**Crystals that contain bismuth compared by longitudinal speed of sound, elastic constant C44, elastic constant C13 and Poisson's ratio**

The table lists the longitudinal speed of sound, elastic constant C44, elastic constant C13 and Poisson's ratio of 7 crystals that contain bismuth, all calculated with HSE06 in VASP.

```
crystal,structure,longitudinal speed of sound (km/s),C44 (GPa),C13 (GPa),Poisson's ratio
YBiO3,P-3m1,4.869,53.1,102.0,0.383
GaWBiO6,P312,5.441,68.0,101.0,0.312
Bi2O3,P-3m1,4.067,41.6,100.3,0.400
GaBiTeO6,P312,5.822,75.8,98.0,0.302
GaBiSO6,P312,6.413,80.4,97.9,0.305
GaBiSeO6,P312,6.065,77.7,96.2,0.300
NaBeBi,P6_3/mmc,3.403,10.8,7.0,0.217
```

- YBiO3 has the highest elastic constant C13 in the table, 102.0 GPa, while NaBeBi has the lowest, 7.0 GPa.
- On the whole, the crystals with a higher elastic constant C13 are also the ones with a higher Poisson's ratio.
- The trend fails for YBiO3 and Bi2O3. YBiO3 leads in elastic constant C13, 102.0 GPa to 100.3 GPa, and yet its Poisson's ratio of 0.383 is lower than the 0.400 of Bi2O3.
- GaWBiO6 and Bi2O3 have nearly the same elastic constant C13, 101.0 GPa and 100.3 GPa, but clearly different Poisson's ratios, 0.312 and 0.400.